# A table of minimum direct gap and birefringence for crystals of space group P6_3/m

What this table holds is the minimum direct gap and birefringence of 10 crystals of space group P6_3/m. None of it is measured: every value comes from PBEsol calculations run in VASP 6.6.1.

| crystal | minimum direct gap (eV) | birefringence, extraordinary less ordinary index |
|---|---|---|
| ScCl3 | 3.09 | 0.3644 |
| Si3N4 | 4.38 | 0.0192 |
| InH3O3 | 2.73 | 0.1882 |
| AcBr3 | 3.97 | 0.0799 |
| LaBr3 | 3.22 | 0.1034 |
| ScH3O3 | 4.33 | 0.1545 |
| YCl3 | 3.98 | 0.0891 |
| LaCl3 | 4.05 | 0.0902 |
| LuCl3 | 3.75 | 0.1381 |
| SiP2O7 | 6.00 | 0.0022 |

If you sort by minimum direct gap, the birefringences tend to drop as you go, so a larger minimum direct gap mostly goes with a lower birefringence. Compare ScH3O3 with AcBr3. The minimum direct gap is larger for ScH3O3 (4.33 eV against 3.97 eV), but the birefringence of ScH3O3 is higher (0.1545 against 0.0799).